**Calculated surface energy and mean nearest-neighbour distance for films that contain germanium**

For 13 films that contain germanium, the table reports the surface energy and mean nearest-neighbour distance. These are calculated values: UPET was used with PET-OMat-S throughout.

\begin{tabular}{lrrrr}
\hline
crystal & crystal structure & film & surface energy (J/m²) & mean nearest-neighbour distance (Å) \\
\hline
Fe2Co3Ge(10-10) & P-3m1 & 6.9 Å & 2.123 & 2.371 \\
Li2GePbS4(100) & I-42m & 6.5 Å & 0.320 & 2.373 \\
CoPtSiGe(100) & P2\_1 & 9.6 Å & 0.654 & 2.377 \\
Ni2Ru2SiGe(11-20) & P3m1 & 4.1 Å & 1.597 & 2.426 \\
NiPdGe(100) & Pmn2\_1 & 7.8 Å & 1.279 & 2.431 \\
PdPtSiGe(100) & Pmn2\_1 & 5.4 Å & 1.142 & 2.437 \\
LaCo2Ge2(100) & I4/mmm & 8.0 Å & 1.278 & 2.458 \\
W2SiGe(11-20) & P-6m2 & 7.8 Å & 2.015 & 2.525 \\
MnAlGe(100) & P4/nmm & 3.9 Å & 1.294 & 2.534 \\
W3Si5Ge(010) & Fmm2 & 6.8 Å & 2.114 & 2.566 \\
W2MoSi4Ge2(010) & C2/m & 6.9 Å & 1.831 & 2.580 \\
NbW2SiGe5(010) & Cm & 7.0 Å & 1.542 & 2.633 \\
Ca2GeSn(010) & Amm2 & 4.7 Å & 0.703 & 2.831 \\
\hline
\end{tabular}

The mean nearest-neighbour distance ranges from 2.371 Å for Fe2Co3Ge(10-10) to 2.831 Å for Ca2GeSn(010). There is no clear connection between the mean nearest-neighbour distance and the surface energy among these crystals. Fe2Co3Ge(10-10) and Li2GePbS4(100) are a useful pair to compare. Their mean nearest-neighbour distance is nearly equal, 2.371 Å and 2.373 Å, while the surface energy differs clearly, 2.123 J/m² and 0.320 J/m².